Crystals of three elements: elastic constant C33, elastic constant C13 and formation energy

Here we turn to 7 crystals of three elements. Their elastic constant C33, elastic constant C13 and formation energy, as calculated with PBEsol in Quantum ESPRESSO 7.5, are listed in the table that follows.

| crystal | C33 (GPa) | C13 (GPa) | formation energy (eV/atom) |
|---|---|---|---|
| WSi2C3 (I-4m2) | 381.54 | 174 | 0.252 |
| AgPN2 (I-42d) | 274.15 | 166 | -0.171 |
| InB2P3 (I-4m2) | 240.09 | 75 | -0.055 |
| YAgS2 (P3m1) | 106.94 | 52 | -1.378 |
| Al3AsP2 (P3m1) | 157.80 | 44 | -0.524 |
| BaMg2Sb2 (P-3m1) | 68.73 | 23 | -0.786 |
| Ba2PCl (R-3m) | 38.60 | 21 | -1.707 |

In most cases, a crystal with a higher formation energy also has a higher elastic constant C33, though this should be read as a tendency rather than a strict rule. The tendency does not hold for InB2P3 and AgPN2. With a higher formation energy (-0.055 eV/atom against -0.171 eV/atom), InB2P3 still has a lower elastic constant C33 (240.09 GPa against 274.15 GPa). The formation energy ranges from -1.707 eV/atom for Ba2PCl up to 0.252 eV/atom for WSi2C3.